**Calculated Poisson's ratio, Debye temperature, density and longitudinal speed of sound of crystals of space group P4/mmm**

We calculated the Poisson's ratio, Debye temperature, density and longitudinal speed of sound of 15 crystals of space group P4/mmm. The calculations used PBEsol and were run in VASP 6.6.1.

```
crystal,Poisson's ratio,elastic Debye temperature (K),density (g/cm³),longitudinal speed of sound (km/s)
CuAgCl2,0.44,156,5.53,3.671
CaHgF4,0.37,290,6.34,4.543
FePdPt2,0.33,322,16.14,4.684
SrPbF4,0.33,282,6.21,4.276
Ti2TaRu3,0.32,414,11.02,5.874
Ti2FeRe,0.30,437,10.26,5.919
Cs2ClF,0.30,147,3.78,2.720
KZn4As3,0.30,218,5.13,3.395
Li2InPTe,0.29,254,4.50,3.898
Ba2SO,0.27,273,4.97,4.375
NaLiBr2,0.25,240,3.39,3.602
NaSn,0.25,234,4.66,3.576
CsMg4P3,0.23,317,2.73,4.699
Sc2AlInN4,0.22,749,5.42,8.429
Ge4Se3S,0.20,360,5.55,4.937
```

In general, a higher longitudinal speed of sound goes with a higher Debye temperature. CuAgCl2 and NaSn go against this. CuAgCl2 has a higher longitudinal speed of sound (3.671 km/s against 3.576 km/s), yet its Debye temperature is lower (156 K against 234 K). The highest longitudinal speed of sound belongs to Sc2AlInN4, at 8.429 km/s. The lowest belongs to Cs2ClF, at 2.720 km/s.